Calculated elastic constant C44 and elastic constant C11 of crystals of space group P-6m2

The table lists the elastic constant C44 and elastic constant C11 of 16 crystals of space group P-6m2. The values were calculated with r2SCAN in the unnamed code.

| crystal | C44 (GPa) | C11 (GPa) |
|---|---|---|
| Mo2AsN | 146 | 389.31 |
| ScGaIn2O6 | 82 | 280.34 |
| RbSn2AsBr2 | 17 | 39.17 |
| YAlN2 | 126 | 200.67 |
| NbCo6Mo | 124 | 471.68 |
| RbSr2AsBr2 | 13 | 45.36 |
| TiNbN2 | 135 | 553.59 |
| RbPb2AsBr2 | 18 | 40.64 |
| TaNbP2 | 195 | 291.18 |
| NbW2CN2 | 225 | 704.46 |
| WMo3N4 | 237 | 662.40 |
| RbGe2AsBr2 | 21 | 45.41 |
| Nb2AsP | 177 | 259.48 |
| BaAlGa | 26 | 86.25 |
| Ga2InCuO4 | 40 | 271.24 |
| Ta2AsP | 195 | 286.57 |

The elastic constant C44 ranges from 13 GPa for RbSr2AsBr2 to 237 GPa for WMo3N4. The elastic constant C11 and the elastic constant C44 tend to rise together. A higher elastic constant C11 usually goes with a higher elastic constant C44. NbCo6Mo goes against this tendency when set beside Nb2AsP. Its elastic constant C11 is higher (471.68 GPa against 259.48 GPa). Its elastic constant C44 is lower (124 GPa against 177 GPa).